The table below lists the calculated formation energy and net spin moment per atom of 14 crystals of space group P3m1 that contain sulfur. All values were obtained with PBE+D3(BJ) in GPAW.

| crystal | formation energy (eV/atom) | net moment per atom (μB) |
|---|---|---|
| VMoTe2S2 | -0.63 | 0.123 |
| TiReSe3S | -0.63 | 0.049 |
| Ta3VSeS7 | -1.08 | 0.068 |
| Re2TeSeS2 | -0.17 | 0.083 |
| V2W2Se7S | -0.67 | 0.144 |
| V2Sn3Se2S8 | -0.58 | 0.140 |
| Ti3V2Se8S2 | -1.00 | 0.118 |
| V2Te2SeS | -0.57 | 0.263 |
| TiVSe2S2 | -0.98 | 0.133 |
| VInSe2S2 | -0.42 | 0.140 |
| V2SeS3 | -0.92 | 0.260 |
| TiMoTeS3 | -0.94 | 0.046 |
| Ti2VSe4S2 | -1.07 | 0.109 |
| VRe3Se3S5 | -0.45 | 0.007 |

Of all the entries, V2Te2SeS reaches the largest net spin moment per atom, 0.263 μB, whereas VRe3Se3S5 shows the smallest, 0.007 μB. The net spin moment per atom does not follow the formation energy in any evident way across this set.